**Crystals that contain niobium and their computed density of states near the Fermi level and density**

These are my rVV10 results from Quantum ESPRESSO for 10 crystals that contain niobium, listing the density of states near the Fermi level and density of each.

| crystal | structure | DOS within 0.2 eV of the Fermi level (states/eV per atom) | density (g/cm³) |
|---|---|---|---|
| Nb4Te3 | R-3m | 1.16 | 8.025 |
| NbS2 | R3m | 1.00 | 4.352 |
| Nb3RuCN2 | I4mm | 0.60 | 8.203 |
| NbVN2 | P3m1 | 0.57 | 5.836 |
| NbN | rock salt | 0.52 | 8.015 |
| NbAlN2 | P3m1 | 0.49 | 4.956 |
| Nb2GaC | P6_3/mmc | 0.45 | 7.499 |
| NbW7 | Im-3m | 0.44 | 17.298 |
| NbGaN2 | P3m1 | 0.42 | 6.068 |
| NbVN2 | P-6m2 | 0.14 | 7.073 |

The density of states near the Fermi level ranges from 0.14 states/eV per atom for NbVN2 (P-6m2) up to 1.16 states/eV per atom for Nb4Te3. In this set, the density and the density of states near the Fermi level don't seem to be connected in any obvious way. The density of Nb4Te3 (8.025 g/cm³) is very close to that of NbN (8.015 g/cm³). Their density of states near the Fermi level is not: I get 1.16 states/eV per atom and 0.52 states/eV per atom.